This table contains density, mean nearest-neighbour distance, Young's modulus and bulk modulus of 17 crystals of space group R3m, computed at the LDA level with CP2K.

```
crystal     density (g/cm³)  mean nearest-neighbour distance (Å)  Young's modulus (GPa)  bulk modulus (GPa)
MgSnN2                5.181                                 2.02                  163.9              125.90
Al2PN                 2.815                                 2.01                  152.3              115.30
GeSn2C                6.416                                 2.28                  107.2               78.21
AlInAs2               4.870                                 2.48                   87.8               66.02
MgCdSeS               4.107                                 2.49                   47.4               56.56
SbAsSe3               6.110                                 2.72                   80.3               49.83
InTlTe3               7.832                                 2.98                   30.7               49.75
GeAs2Te3S             6.175                                 2.74                   70.7               47.94
Bi3SbSe6              7.568                                 2.87                   71.8               46.90
BiSbTe2Se             7.329                                 2.98                   68.4               45.28
CdTe                  5.937                                 2.79                   40.4               45.05
Sn4TeSeS6             5.047                                 2.60                   64.4               43.58
ScSbSe3               5.575                                 2.69                   67.6               43.47
BiAsTe2S              6.980                                 2.85                   63.4               40.86
GeSnBi2Te5            7.324                                 2.99                   44.2               36.95
Sc2Te2Se              5.339                                 2.74                   52.0               35.51
In2PBr                4.641                                 2.67                   26.6               26.03
```

In general, the density is higher where the mean nearest-neighbour distance is larger. An exception is seen for Sc2Te2Se and GeSn2C: Sc2Te2Se has the larger mean nearest-neighbour distance of the two (2.74 Å against 2.28 Å), yet its density is lower (5.339 g/cm³ against 6.416 g/cm³).